Crystals that contain tin: calculated minimum direct gaps

We calculate the minimum direct gaps of 11 crystals that contain tin with PBE in GPAW 26.7.0, and the table below gives the results. All structures have already been relaxed with PBE+D3(BJ), and we use them as they are. The formula alone gives the mean atomic mass, so this column is not a calculated result.

```
crystal	structure	minimum direct gap (eV)	mean atomic mass (u)
HfSnSe3S	P3m1	1.185	94.4
PtSnSe2S2	C2/m	0.934	89.3
GeSn2Se6	P-31m	0.417	87.1
HfSn3Se4S4	Pm	0.704	81.6
SnSeS	P6_3mc	0.919	76.6
HfSn2S6	R-3	0.946	67.6
CdSnO2	P2_1/m	0.975	65.8
CdSnO2	P4mm	1.085	65.8
ZnSnO2	P2_1/m	1.402	54.0
ZnSnO2	P4mm	1.784	54.0
SnCl4	P2/c	2.312	52.1
```

The minimum direct gap is largest for SnCl4, at 2.312 eV, and smallest for GeSn2Se6, at 0.417 eV. We see mean atomic mass and minimum direct gap move in opposite directions in most rows: a crystal with a higher mean atomic mass usually has a smaller minimum direct gap. HfSnSe3S and SnSeS go against this tendency. The mean atomic mass of HfSnSe3S is higher (94.4 u against 76.6 u), yet its minimum direct gap is larger (1.185 eV against 0.919 eV).